This table gives distance to the site's neighbours, density of states near the Fermi level, change in volume per atom and substitution energy for 9 tungsten-doped crystals that contain silicon. Calculations done in the unnamed plane-wave code at the PBEsol level.

| crystal | crystal structure | defect | mean distance to neighbours (Å) | DOS within 0.4 eV of the Fermi level (states/eV per atom) | change in volume (%) | substitution energy (eV) |
|---|---|---|---|---|---|---|
| TiTaSi4 | Amm2 | W-doped, cell of 30 atoms | 2.6444 | 0.4 | 0.29 | 2.11 |
| MoSi2 | I4/mmm | W-doped, cell of 27 atoms | 2.6059 | 0.1 | 0.09 | 0.46 |
| TiSi | Cmmm | W-doped, cell of 32 atoms | 2.7218 | 0.6 | 0.05 | 1.34 |
| TiCo2NiSi5 | Imm2 | W-doped, cell of 36 atoms | 2.5750 | 0.3 | −0.02 | 1.31 |
| Ti2MoSi2 | P4/mbm | W-doped, cell of 30 atoms | 2.5548 | 0.5 | −0.06 | 0.22 |
| NbSi2 | P6_422 | W-doped, cell of 27 atoms | 2.6708 | 0.3 | −0.90 | 0.78 |
| HfTi3Si4 | Pm | W-doped, cell of 32 atoms | 2.6191 | 0.4 | −1.49 | 1.60 |
| ZrCo2Si2 | I4/mmm | W-doped, cell of 25 atoms | 2.9175 | 0.6 | −1.81 | 3.24 |
| BaSi2 | CdI2 type | W-doped, cell of 27 atoms | 2.7200 | 0.5 | −2.79 | 3.97 |

The distance to the site's neighbours of W-doped ZrCo2Si2 is the largest here, 2.9175 Å. That of W-doped Ti2MoSi2 is the smallest, 2.5548 Å. Sorting by distance to the site's neighbours roughly sorts by substitution energy too. A larger distance to the site's neighbours mostly goes with a higher substitution energy. Not all pairs follow. For W-doped TiSi, distance to the site's neighbours is 2.7218 Å and substitution energy is 1.34 eV. For W-doped TiTaSi4, distance to the site's neighbours is 2.6444 Å and substitution energy is 2.11 eV. So the larger distance to the site's neighbours comes with the lower substitution energy here. 5 crystals contain titanium. Their mean distance to the site's neighbours is 2.6230 Å. The others average 2.7286 Å.

All defects here are neutral. Energies refer to exchange of atoms with the pure elements.